**Results for point defects in crystals that contain hafnium: substitution energy, change in volume per atom and distance to the site's neighbours**

The table lists substitution energy, change in volume per atom and distance to the site's neighbours for 8 point defects in crystals that contain hafnium. We compute all values with MACE-MPA-0 in MACE 0.3.16.

```
crystal    crystal structure                      defect  substitution energy (eV)  change in volume (%)  mean distance to neighbours (Å)
ZrHfTi2N4               Pmmm  Mo-doped, cell of 32 atoms                      2.39                 −1.31                           2.2164
Hf2S                P6_3/mmc  Te-doped, cell of 24 atoms                      2.27                  2.21                           2.7866
Hf3CN2                 P-3m1   P-doped, cell of 24 atoms                      1.26                  2.97                           2.4295
HfC                rock salt  Ti-doped, cell of 32 atoms                      0.67                 −0.90                           2.2831
HfB2                  P6/mmm   O-doped, cell of 24 atoms                      0.55                  0.90                           2.0438
Hf3Sb               P6_3/mmc  Ga-doped, cell of 24 atoms                      0.09                 −0.98                           3.0734
HfPd2                 I4/mmm  Pt-doped, cell of 27 atoms                     −0.53                  0.00                           2.8615
Hf3SiO8                 Immm  Nb-doped, cell of 48 atoms                     −1.25                  2.64                           2.0279
```

The distance to the site's neighbours is largest for Ga-doped Hf3Sb (3.0734 Å) and smallest for Nb-doped Hf3SiO8 (2.0279 Å). Comparing the distance to the site's neighbours with the change in volume per atom across the table reveals no clear pattern. A close match in distance to the site's neighbours (2.0438 Å for O-doped HfB2, 2.0279 Å for Nb-doped Hf3SiO8) goes with a clear difference in change in volume per atom (0.90 % against 2.64 %). The defects are neutral, and their energies refer to atoms exchanged with the pure elements.